**Films that contain sodium: minimum direct gap, ionisation energy and electron affinity**

Calculations with PBEsol in Quantum ESPRESSO 7.5 give the minimum direct gap, ionisation energy and electron affinity of the 9 films that contain sodium shown in the table.

| crystal | crystal structure | film | minimum direct gap (eV) | ionisation energy (eV) | electron affinity (eV) |
|---|---|---|---|---|---|
| NaClO4(001) | Cmcm | 3.6 Å | 5.947 | 7.4 | 1.857 |
| NaF(001) | rock salt | 9.3 Å | 5.702 | 6.8 | 1.105 |
| NaAlO2(11-20) | R-3m | 5.7 Å | 3.663 | 5.7 | 1.993 |
| NaTaO3(001) | Pnma | 10.9 Å | 2.966 | 6.4 | 3.405 |
| NaPN2(110) | I-42d | 8.8 Å | 2.940 | 5.2 | 2.306 |
| NaAgH2F4(010) | C2/m | 5.3 Å | 2.884 | 5.8 | 2.918 |
| Na2YBiS4(11-20) | – | 8 Å, Y at the surface | 2.796 | 5.1 | 2.364 |
| Na2Te(111) | antifluorite | 8.4 Å | 2.185 | 4.2 | 1.992 |
| Na3AlGeSe(010) | Ima2 | 6.9 Å | 0.776 | 2.7 | 2.127 |

Na3AlGeSe(010) has the lowest ionisation energy (2.7 eV), and NaClO4(001) the highest (7.4 eV). The ionisation energy broadly follows the minimum direct gap: crystals whose minimum direct gap is larger mostly have a higher ionisation energy.

Although the minimum direct gap of NaAlO2(11-20) is larger than that of NaTaO3(001) (3.663 eV against 2.966 eV), its ionisation energy is lower (5.7 eV against 6.4 eV). Crystals that contain oxygen, 3 in number, average an ionisation energy of 6.5 eV, the others 5.0 eV.